Calculated minimum optical phonon frequency, density and maximum atomic spin moment for crystals that contain nickel

Below, the table shows the minimum optical phonon frequency, density and maximum atomic spin moment of 9 crystals that contain nickel, as we calculate them with LDA in the unnamed plane-wave code.

| crystal | min. optical phonon at Γ (cm⁻¹) | density (g/cm³) | max. spin moment of an atom (μB) |
|---|---|---|---|
| MnInNiRh (Pmmm) | 116.84 | 10.02 | 3.6 |
| MnGaNiRh (Pmmm) | 139.66 | 9.69 | 3.4 |
| MnZnNiRh (Pmmm) | 99.75 | 9.72 | 3.3 |
| MnNi (P4/mmm) | 263.19 | 8.33 | 3.2 |
| MnAlNiAu (Pmmm) | 76.59 | 10.87 | 2.9 |
| FeCo2Ni (P4/mmm) | 203.88 | 9.50 | 2.4 |
| NiPt3 (Cu3Au type) | 125.65 | 19.52 | 0.6 |
| CaCoNiSn2 (I-4m2) | 56.46 | 6.93 | 0.5 |
| Ni3Cu (Cu3Au type) | 214.19 | 9.74 | 0.5 |

- Of all the crystals here, NiPt3 shows the highest density, at 19.52 g/cm³, while CaCoNiSn2 shows the lowest density, at 6.93 g/cm³.
- In this table, the density and the minimum optical phonon frequency show no clear relation.
- The density is almost the same for MnZnNiRh (9.72 g/cm³) and Ni3Cu (9.74 g/cm³). Their minimum optical phonon frequencies, 99.75 cm⁻¹ and 214.19 cm⁻¹, are clearly different.